In this example, 7 crystals of space group Cm that contain oxygen are compared. Their band gap and volume per atom were calculated with PBE, using VASP. No calculation is needed for the mean atomic mass, since it follows from the formula of each crystal.

```
crystal	band gap (eV)	volume per atom (Å³)	mean atomic mass (u)
La3YO6	3.9	15.92	60
SrZrO3	3.6	15.44	45
VGaSb4O10	2.1	15.45	48
Mg2HgO3	0.6	13.92	50
Hf2WMoO10	0.6	13.99	57
NaLiNbO2	0.0	12.94	31
MnZn2Cd3O6	0.0	14.74	52
```

It can be seen that volume per atom and band gap mostly rise together: the crystals with a larger volume per atom usually have a larger band gap. Not all crystals follow the trend, as MnZn2Cd3O6 and Mg2HgO3 show. The volume per atom is larger for MnZn2Cd3O6 (14.74 Å³ versus 13.92 Å³), but the band gap of MnZn2Cd3O6, 0.0 eV, is smaller than that of Mg2HgO3, 0.6 eV. With PBE, band gaps usually come out smaller than those found by measurement.